Summary of band gap, electron affinity and ionisation energy in films with (010) faces

Below are band gap, electron affinity and ionisation energy of 12 films with (010) faces, all computed with PBE0@PBE using GPAW 26.7.0. All crystal structures had been relaxed with PBEsol before these calculations.

| crystal | crystal structure | film | band gap (eV) | electron affinity (eV) | ionisation energy (eV) |
|---|---|---|---|---|---|
| ZrO2(010) | Pnma | 5.1 Å | 5.99 | 1.322 | 7.31 |
| CsGaSe3(010) | P2_1/c | 19.2 Å | 3.52 | 1.806 | 5.33 |
| AlHO2(010) | Pnma | 7.1 Å | 6.44 | 1.865 | 8.31 |
| SiGe(010) | Cm | 3.9 Å, H-capped | 3.49 | 2.285 | 5.78 |
| Si5Ge(010) | Imm2 | 5.8 Å, H-capped | 2.78 | 2.643 | 5.42 |
| YNbO4(010) | P2/c | 10.8 Å | 5.93 | 2.722 | 8.65 |
| MgZn3O4(010) | Cm | 4.9 Å | 4.41 | 3.272 | 7.68 |
| Al3GaP4(010) | Cm | 7.7 Å | 3.25 | 3.350 | 6.60 |
| Na2CdSnSe4(010) | C2/m | 9.9 Å | 1.95 | 3.889 | 5.84 |
| Al2GaIn3N6(010) | Cm | 10.0 Å | 2.48 | 3.938 | 6.41 |
| LiAsSe2(010) | Cc | 13.5 Å | 1.73 | 4.085 | 5.81 |
| GaInN2(010) | Pmc2_1 | 17.5 Å | 2.09 | 4.163 | 6.25 |

The largest electron affinity belongs to GaInN2(010) (4.163 eV), the smallest to ZrO2(010) (1.322 eV). Broadly, a crystal with a larger electron affinity has a smaller band gap. An exception: YNbO4(010) has the larger electron affinity (2.722 eV against 1.806 eV for CsGaSe3(010)) but a larger band gap (5.93 eV against 3.52 eV). Crystals that contain oxygen (4 in all) average 2.295 eV in electron affinity, against 3.270 eV for the remaining ones.